### Results for oxygen vacancies in crystals that contain oxygen: maximum shift of a host atom, gap between filled and empty levels and outward shift of the neighbours

The following table gives calculated values of the maximum shift of a host atom, gap between filled and empty levels and outward shift of the neighbours for 9 oxygen vacancies in crystals that contain oxygen. All calculations were carried out with LDA in the unnamed code.

| crystal | crystal structure | defect | max. shift of a host atom (Å) | gap between filled and empty levels (eV) | mean outward shift of neighbours (Å) |
|---|---|---|---|---|---|
| SiGe2SnO8 | C2/m | O vacancy (next to 2 Ge and 1 Si), cell of 35 atoms | 0.4 | 1.9 | 0.0 |
| Sr2HfSnO6 | C2/m | O vacancy (3-fold site), cell of 29 atoms | 0.4 | 3.0 | −0.1 |
| Ag2O | Pn-3m | O vacancy, cell of 47 atoms | 0.3 | 0.5 | −0.3 |
| NaIO4 | I4_1/a | O vacancy, cell of 23 atoms | 0.3 | 1.8 | −0.2 |
| Ba3TiO5 | I4/mcm | O vacancy (6-fold site), cell of 35 atoms | 0.2 | 0.8 | 0.1 |
| LiTiPO5 | Pnma | O vacancy (site 1 of 4), cell of 31 atoms | 0.2 | 2.3 | −0.2 |
| K2TaNbO6 | P4/mmm | O vacancy (next to 1 Nb and 1 Ta), cell of 29 atoms | 0.1 | 0.0 | 0.1 |
| InGaZnO4 | R3m | O vacancy (next to 1 Ga and 3 In), cell of 27 atoms | 0.1 | 0.5 | 0.0 |
| HfMnO3 | R3c | O vacancy, cell of 39 atoms | 0.1 | 0.5 | −0.1 |

As a tendency, the gap between filled and empty levels increased along with the maximum shift of a host atom across the table. An exception was found in the O vacancy in Ag2O and the O vacancy in Ba3TiO5. Although the maximum shift of a host atom was larger for the O vacancy in Ag2O (0.3 Å) than for the O vacancy in Ba3TiO5 (0.2 Å), the gap between filled and empty levels of the O vacancy in Ag2O was smaller: 0.5 eV against 0.8 eV. Among the crystals of the table, the O vacancy in Sr2HfSnO6 had the largest gap between filled and empty levels, at 3.0 eV, and the O vacancy in K2TaNbO6 the smallest, at 0.0 eV.